Here we look at 9 crystals of two elements. For each one, the minimum optical phonon frequency, maximum zone-centre phonon frequency without LO shift and mean nearest-neighbour distance were computed with PBE, using the unnamed code, and the results are collected in the table.

\begin{tabular}{lrrrr}
\hline
crystal & structure & min. optical phonon at Γ (cm⁻¹) & max. phonon at Γ, no LO shift (cm⁻¹) & mean nearest-neighbour distance (Å) \\
\hline
Si7C & R3 & 151.29 & 657 & 2.0932 \\
MgS2 & R-3m & 163.16 & 495 & 2.2756 \\
MoSi2 & P6\_222 & 191.32 & 405 & 2.5688 \\
ZrSi & Pnma & 147.01 & 388 & 2.6098 \\
Fe3Ni2 & Fmmm & 66.48 & 299 & 2.4421 \\
Ge3Sn & P-6m2 & 35.39 & 263 & 2.5417 \\
Zr3Au & Pm-3n & 85.13 & 235 & 2.8424 \\
MoSn2 & P6\_222 & 81.56 & 205 & 2.9155 \\
CuBi & NiAs type & 54.08 & 185 & 2.7280 \\
\hline
\end{tabular}

A crystal with a higher maximum zone-centre phonon frequency without LO shift will, more often than not, also have a higher minimum optical phonon frequency. Not every pair follows this rule. Si7C has a higher maximum zone-centre phonon frequency without LO shift than MoSi2 (657 cm⁻¹ against 405 cm⁻¹), yet its minimum optical phonon frequency is lower: 151.29 cm⁻¹ against 191.32 cm⁻¹. Judging by maximum zone-centre phonon frequency without LO shift alone, you might expect the trend to hold for Fe3Ni2 and Zr3Au, since Fe3Ni2 has the higher maximum zone-centre phonon frequency without LO shift (299 cm⁻¹ against 235 cm⁻¹). It does not hold here either: the minimum optical phonon frequency of Fe3Ni2, 66.48 cm⁻¹, is lower than the 85.13 cm⁻¹ found for Zr3Au.